### Calculation of lattice parameter a and bulk modulus for crystals with the Heusler structure

For 11 crystals with the Heusler structure, the lattice parameter a and bulk modulus were calculated with SevenNet-l3i5 using SevenNet, and the values are given below.

| crystal | a (Å) | bulk modulus (GPa) |
|---|---|---|
| Ru2SiGe | 5.97 | 248.1 |
| AlRu2W | 6.15 | 244.9 |
| AlNiRu2 | 5.92 | 238.1 |
| Mn2FeSi | 5.60 | 215.5 |
| NbAgRu2 | 6.35 | 215.5 |
| TiAlRu2 | 6.10 | 181.0 |
| FeRu2Bi | 6.35 | 158.2 |
| Cr2CoPb | 6.25 | 123.1 |
| LuYCu2 | 6.87 | 73.0 |
| ErYCu2 | 6.91 | 71.5 |
| Li2TiAl | 6.22 | 35.7 |

The lowest bulk modulus was calculated for Li2TiAl and the highest for Ru2SiGe, with values of 35.7 GPa and 248.1 GPa respectively. Crystals with a larger lattice parameter a tend to have a lower bulk modulus. An exception is found in AlRu2W and Mn2FeSi: the lattice parameter a of AlRu2W is larger (6.15 Å against 5.60 Å), yet its bulk modulus is higher (244.9 GPa against 215.5 GPa). NbAgRu2 and Li2TiAl also depart from the tendency. Although a larger lattice parameter a is obtained for NbAgRu2 (6.35 Å, compared with 6.22 Å for Li2TiAl), its bulk modulus of 215.5 GPa is higher than the 35.7 GPa found for Li2TiAl.